For 6 films that contain cadmium, the electron affinity, ionisation energy and minimum direct gap were calculated with PBEsol using GPAW 26.7.0 with local orbitals. The results are given below. The crystal structures had been relaxed beforehand with r2SCAN.

\begin{tabular}{lrrrrr}
\hline
crystal & crystal structure & film & electron affinity (eV) & ionisation energy (eV) & minimum direct gap (eV) \\
\hline
Cd2SeS(100) & Pmn2\_1 & 4.2 Å & 3.7 & 5.903 & 2.19 \\
ZnCd2Te2Se(010) & Imm2 & 8.8 Å & 4.1 & 5.258 & 1.18 \\
CdS(11-20) & wurtzite & 10.3 Å & 4.4 & 6.125 & 1.70 \\
CdGeP2(110) & I-42d & 8.1 Å & 4.4 & 5.353 & 1.02 \\
Cd3SeS2(010) & Imm2 & 12.6 Å & 4.6 & 5.855 & 1.23 \\
HgCdTe2(11-20) & P3m1 & 6.9 Å & 3.8 & 5.294 & 1.44 \\
\hline
\end{tabular}

Cd2SeS(100) shows the largest minimum direct gap, 2.19 eV, while CdGeP2(110) shows the smallest minimum direct gap, 1.02 eV. Where the ionisation energy is higher, the minimum direct gap is usually larger as well. CdS(11-20) and Cd2SeS(100) run against this tendency: CdS(11-20) has the higher ionisation energy (6.125 eV against 5.903 eV), yet its minimum direct gap is smaller (1.70 eV against 2.19 eV).